Density of states near the Fermi level and elastic constant C13 of crystals of space group P6/mmm

This table contains 11 crystals of space group P6/mmm. Their density of states near the Fermi level and elastic constant C13 were not taken from experiment but calculated with LDA in VASP.

\begin{tabular}{lrr}
\hline
crystal & DOS within 0.2 eV of the Fermi level (states/eV per atom) & C13 (GPa) \\
\hline
NbB2 & 0.33 & 202.2 \\
HfB2 & 0.10 & 142.2 \\
Ta & 1.01 & 106.0 \\
In2Ni3Au & 0.76 & 79.6 \\
Ti & 0.98 & 66.6 \\
Hf & 0.80 & 58.5 \\
Zr & 0.97 & 56.0 \\
MgTiB4 & 0.14 & 51.5 \\
RbC8 & 0.23 & 11.4 \\
BaLi5 & 0.84 & 10.5 \\
AlB2 & 0.12 & 6.3 \\
\hline
\end{tabular}

The highest elastic constant C13 in the table is found for NbB2 (202.2 GPa), the lowest for AlB2 (6.3 GPa). The elastic constant C13 and the density of states near the Fermi level appear to be unrelated for the crystals listed here.